The table gives mean nearest-neighbour distance and minimum direct gap for 9 crystals of three elements, calculated with PBE in GPAW.

| crystal | mean nearest-neighbour distance (Å) | minimum direct gap (eV) |
|---|---|---|
| NaInTe2 (I4/mcm) | 3.0268 | 0.8 |
| Al3Sb2As (I-4m2) | 2.6041 | 0.9 |
| K4HgAs2 (R-3m) | 3.0292 | 0.8 |
| Cr2MoSi6 (C222) | 2.4849 | 0.4 |
| Zr3TiSe8 (Amm2) | 2.5739 | 0.7 |
| RbBiF6 (R-3) | 2.1606 | 3.0 |
| LuNiSb (half-Heusler) | 2.7144 | 1.2 |
| CsNaF2 (R-3m) | 2.6308 | 5.5 |
| LuScO3 (I4/mcm) | 2.1641 | 0.9 |

At the top of the range in mean nearest-neighbour distance stands K4HgAs2, with 3.0292 Å. At the bottom stands RbBiF6, with 2.1606 Å. The minimum direct gap and the mean nearest-neighbour distance appear unrelated across this table.